The table below lists longitudinal speed of sound, transverse speed of sound and formation energy for 16 crystals that contain boron. All values are calculated, using PET-OMat-S in UPET.

```
crystal           structure  longitudinal speed of sound (km/s)  transverse speed of sound (km/s)  formation energy (eV/atom)
B6PN5                    R3                                14.4                               9.4                       −0.78
B2PN                  P-4m2                                12.4                               7.9                       −0.32
AlB3PN3                  Cm                                10.0                               5.6                       −0.64
AlGa2BN4              P-42m                                 9.0                               5.3                       −0.73
FeWB8                  C2/m                                 8.7                               5.3                       −0.09
RuB2                   Fddd                                 8.4                               4.9                       −0.10
Zr2TaMoB8              Pmmm                                 8.2                               5.1                       −0.74
MnFeB2               Pmn2_1                                 8.2                               4.8                       −0.45
Zr3VB4                   Pm                                 7.8                               4.8                       −0.67
Sc3Al3Ga3In2BN12         P3                                 7.4                               4.0                       −0.88
AlInFe4B4              Cmmm                                 6.5                               3.4                       −0.21
Ga5BP6                 P3m1                                 6.2                               3.6                       −0.29
Lu2Fe3NiB4C2           C222                                 5.8                               3.0                       −0.43
NiPdB2               Pmn2_1                                 5.7                               2.6                       −0.08
FePtB2               Pmc2_1                                 4.9                               2.3                       −0.08
Ag2B                   Pnnm                                 3.9                               1.4                        0.76
```

The highest transverse speed of sound in the table belongs to B6PN5 (9.4 km/s). The lowest belongs to Ag2B (1.4 km/s). There is a rough trend. A higher longitudinal speed of sound mostly comes with a higher transverse speed of sound. The trend breaks for RuB2 and Zr2TaMoB8. Their longitudinal speeds of sound are 8.4 km/s and 8.2 km/s, their transverse speeds of sound 4.9 km/s and 5.1 km/s. So RuB2 has the higher longitudinal speed of sound but a lower transverse speed of sound. Of these crystals, 4 contain phosphorus. Their mean transverse speed of sound is 6.6 km/s, against 3.9 km/s for the rest.